### Elastic constant C44, elastic constant C11, elastic constant C13 and mean nearest-neighbour distance of crystals that contain selenium

Using UPET 0.3.1 with PET-OMAD-S, we computed the elastic constant C44, elastic constant C11, elastic constant C13 and mean nearest-neighbour distance of 8 crystals that contain selenium. The table gives the values.

```
crystal,structure,C44 (GPa),C11 (GPa),C13 (GPa),mean nearest-neighbour distance (Å)
LiZn2InSe4,I-42m,26.7,62,38,2.4743
HgSe,wurtzite,11.1,67,36,2.6548
Mg2Zn2Cd2Se5S,P3m1,13.9,75,38,2.5071
ZrZnCu2Se4,I-4,18.6,79,60,2.4196
MgCd3SeS3,R3m,13.8,82,41,2.4940
Zn2CdSe3,P3m1,19.4,90,37,2.4679
Zn5Te2SeS2,I-4m2,37.7,107,49,2.4408
Zn2SeS,R3m,26.2,118,41,2.3490
```

The elastic constant C11 was highest for Zn2SeS (118 GPa) and lowest for LiZn2InSe4 (62 GPa). The elastic constant C11 and the mean nearest-neighbour distance mostly moved in opposite directions: where the elastic constant C11 was higher, the mean nearest-neighbour distance was usually smaller. The trend did not hold for Mg2Zn2Cd2Se5S and LiZn2InSe4: Mg2Zn2Cd2Se5S had the higher elastic constant C11 (75 GPa, against 62 GPa for LiZn2InSe4), but its mean nearest-neighbour distance, 2.5071 Å, was larger than that of LiZn2InSe4, 2.4743 Å. Averaged over the 4 crystals that contain sulfur, the elastic constant C11 was 96 GPa. For the remaining crystals the mean was 74 GPa.